### Computed lattice parameter a and shear modulus for crystals with the rock-salt structure

Calculations with PET-OMAD-S in UPET yield the lattice parameter a and shear modulus of the 13 crystals with the rock-salt structure in the table.

\begin{tabular}{lrr}
\hline
crystal & a (Å) & shear modulus (GPa) \\
\hline
LaTe & 6.390 & 15 \\
BiSb & 6.299 & 24 \\
MgTe & 5.904 & 31 \\
RhTe & 5.429 & 28 \\
TaAs & 5.215 & 38 \\
TaP & 5.017 & 64 \\
InC & 4.775 & 82 \\
SnC & 4.742 & 110 \\
HfC & 4.610 & 160 \\
HfN & 4.497 & 160 \\
TiB & 4.490 & 65 \\
TaN & 4.374 & 153 \\
BN & 3.483 & 363 \\
\hline
\end{tabular}

- In the table, the highest shear modulus belongs to BN (363 GPa) and the lowest shear modulus to LaTe (15 GPa).
- On the whole, the shear modulus falls as the lattice parameter a rises, though not in every case.
- A counterexample is SnC, whose lattice parameter a of 4.742 Å is larger than the 4.490 Å of TiB, while its shear modulus, 110 GPa, is higher than the 65 GPa found for TiB.